Listed below are 8 crystals of space group P6/mmm with their density of states near the Fermi level, density and volume per atom, each worked out in VASP with vdW-DF-cx.

| crystal | DOS within 0.2 eV of the Fermi level (states/eV per atom) | density (g/cm³) | volume per atom (Å³) |
|---|---|---|---|
| TaB2 | 0.331 | 12.26 | 9.145 |
| HfB2 | 0.099 | 11.26 | 9.839 |
| SnSb | 0.516 | 7.20 | 27.747 |
| ZrB2 | 0.103 | 6.13 | 10.193 |
| MnB2 | 0.322 | 5.68 | 7.454 |
| VB2 | 0.402 | 5.16 | 7.777 |
| TiB2 | 0.128 | 4.54 | 8.481 |
| AlB2 | 0.124 | 3.14 | 8.565 |

In this table, the density of states near the Fermi level and the volume per atom show no clear relation to each other. Of all the crystals in the table, SnSb has the highest density of states near the Fermi level at 0.516 states/eV per atom, while HfB2 has the lowest density of states near the Fermi level at 0.099 states/eV per atom.